**Results for point defects in crystals that contain fluorine: maximum atomic spin moment and maximum gap near the Fermi level**

This entry records the maximum atomic spin moment and maximum gap near the Fermi level of 9 point defects in crystals that contain fluorine. The values came from PBEsol calculations run in the unnamed code.

```
crystal,crystal structure,defect,max. spin moment of an atom (μB),max. gap near the Fermi level (eV)
Fe2TeSO8F2,C2,"Ni-doped, cell of 28 atoms",3.673,0.58
Cs2PtCl3F3,Fmm2,"Cl vacancy (site 2 of 2), cell of 35 atoms",0.379,1.04
K2MgZnF6,Fm-3m,14.3% Tl,0.181,2.88
K2NaAlF6,Fm-3m,"Zn-doped, cell of 40 atoms",0.270,6.40
CdF2,I4/mmm,"2.5% O, −1.2% biaxial strain in the (001) plane",0.649,2.08
NaMgF3,Pnma,"F vacancy (3-fold site), cell of 39 atoms",0.019,5.21
CuSnF6,P-1,"Al-doped, cell of 32 atoms",0.902,2.34
CaF2,fluorite,"Ta-doped, cell of 24 atoms",0.645,6.61
MnNiF4,Cmmm,"Bi-doped, cell of 24 atoms",4.096,0.64
```

Crystals with a larger maximum atomic spin moment mostly had a smaller maximum gap near the Fermi level. One case ran the other way: Ta-doped CaF2, with the larger maximum atomic spin moment (0.645 μB against 0.181 μB for K2MgZnF6 with 14.3% Tl), had a maximum gap near the Fermi level of 6.61 eV, larger than the 2.88 eV of K2MgZnF6 with 14.3% Tl.

Al-doped CuSnF6 and the Cl vacancy in Cs2PtCl3F3 also went against the trend. Al-doped CuSnF6 had the larger maximum atomic spin moment of the two (0.902 μB against 0.379 μB), but its maximum gap near the Fermi level was larger, at 2.34 eV against 1.04 eV for the Cl vacancy in Cs2PtCl3F3. The maximum atomic spin moment of CdF2 with 2.5% O (0.649 μB) was close to that of Ta-doped CaF2 (0.645 μB). Their maximum gap near the Fermi level still differed clearly, at 2.08 eV against 6.61 eV. The largest maximum atomic spin moment in the table was found for Bi-doped MnNiF4, at 4.096 μB. The smallest maximum atomic spin moment was that of the F vacancy in NaMgF3, at 0.019 μB.